**Point defects in crystals that contain potassium: distance to the site's neighbours and change in volume per atom**

We look at 17 point defects in crystals that contain potassium. Their distance to the site's neighbours and change in volume per atom were calculated with PBEsol. The code was GPAW 26.7.0.

| crystal | crystal structure | defect | mean distance to neighbours (Å) | change in volume (%) |
|---|---|---|---|---|
| K2NiO2 | I4/mmm | P-doped, −1% biaxial strain in the (001) plane, cell of 25 atoms | 1.9911 | 2.978 |
| K2TaSbO6 | P4/mmm | 16.7% N | 2.0008 | 2.327 |
| K6ZnS4 | P6_3mc | 12.5% As | 2.4698 | 2.263 |
| K5NaSb2O8 | P2 | 12.5% N | 2.1933 | 2.166 |
| RbKH2 | P4/mmm | Cs-doped, cell of 32 atoms | 3.0492 | 2.114 |
| K2PtH4 | I4/mmm | Rb-doped, cell of 28 atoms | 2.8873 | 1.879 |
| K2NaCl3 | P-3m1 | 8.33% Se, +1.5% biaxial strain in the (0001) plane | 3.2036 | 1.785 |
| KZnF3 | cubic perovskite | 12.5% Ga | 2.0127 | 1.561 |
| KLaTi2O6 | Amm2 | 8.33% F | 2.1425 | 1.166 |
| K5AuAs2 | P6_3/mmc | Ge-doped, cell of 32 atoms | 2.4605 | 0.911 |
| KScO2 | R-3m | 25% Hf | 2.1279 | 0.830 |
| KGa2In2 | I4/mmm | 10% Al | 2.7850 | 0.401 |
| KGa3 | F222 | Ge-doped, cell of 24 atoms | 2.7128 | 0.263 |
| Rb2KVF6 | Fm-3m | 8.33% O | 1.6443 | -0.431 |
| K2OsBr6 | Fm-3m | Cl-doped, cell of 36 atoms | 2.3277 | -0.548 |
| KIF4 | I4/mcm | Te-doped, cell of 24 atoms | 2.0505 | -0.712 |
| CsKHCl | P4mm | S-doped, cell of 32 atoms | 3.1370 | -1.083 |

Change in volume per atom does not tell us much about distance to the site's neighbours here. There is no clear pattern. The distance to the site's neighbours ranges from 1.6443 Å for Rb2KVF6 with 8.33% O to 3.2036 Å for K2NaCl3 with 8.33% Se.